Computed band gap and effective electron mass: crystals of three elements

Below are band gap and effective electron mass of 11 crystals of three elements. All values were calculated with optB88-vdW in CP2K. Before these calculations, each structure was relaxed with PBEsol.

| crystal | band gap (eV) | electron mass (mₑ) |
|---|---|---|
| Na8Se3S (Pm-3m) | 2.16 | 0.2 |
| Al5InAs6 (P31m) | 1.58 | 0.1 |
| Y3TaO7 (C222_1) | 3.59 | 1.2 |
| TaNbO5 (P2_1/m) | 2.04 | 0.6 |
| Na6I3N (Fm-3m) | 0.67 | 0.2 |
| Al2GaAs3 (Imm2) | 1.36 | 0.1 |
| LiInO2 (P4_12_12) | 1.80 | 0.3 |
| Zr3HfO8 (Cmmm) | 3.44 | 0.9 |
| LiAgCl2 (P4/mmm) | 2.14 | 0.3 |
| Sc5GaN6 (P2/m) | 0.34 | 0.2 |
| LiCuCl2 (P4/mmm) | 1.37 | 0.3 |

The effective electron mass and the band gap tend to rise together: a larger effective electron mass mostly comes with a larger band gap. An exception: LiInO2 has a larger effective electron mass than Na8Se3S (0.3 mₑ against 0.2 mₑ), while its band gap is smaller (1.80 eV against 2.16 eV). Y3TaO7 has the largest band gap in the table, 3.59 eV, and Sc5GaN6 the smallest, 0.34 eV.